# Computed transverse speed of sound and formation energy for crystals that contain silicon

All values of transverse speed of sound and formation energy in the table refer to 15 crystals that contain silicon and were computed with UPET at the PET-MAD-S 1.6 level.

```
crystal       structure  transverse speed of sound (km/s)  formation energy (eV/atom)
Si4GeC5             I-4                               6.7                       -0.20
Ti2TaNbSi8           Cm                               4.1                       -0.48
MoSiGe             Fdd2                               4.0                       -0.22
Zr5SiN8            R-3m                               3.9                       -1.54
Zn4SiGeSn2N8         P1                               3.8                       -0.40
Si5Ge4SnC2           Cm                               3.8                        0.22
Zr2Nb2Si3Ge          Pm                               3.7                       -0.76
Ti3W2Si3       P6_3/mcm                               3.6                       -0.63
Si4Ge2SnC            Pm                               3.5                        0.28
Be2SiSnAs4          I-4                               3.2                       -0.26
HfSiC2              R3m                               2.9                       -0.14
Cd3Os4Si3          C2/m                               2.4                        0.07
Y3Ag3SiPb2        P-62m                               2.2                       -0.53
Ca2Au3PdSi4        C222                               2.2                       -0.59
ZnSiBi2            P3m1                               1.7                        0.22
```

The transverse speed of sound does not follow the formation energy in any evident way across this set. For the 6 crystals that contain germanium, the mean transverse speed of sound amounts to 4.2 km/s, whereas the other crystals have a mean of 2.9 km/s.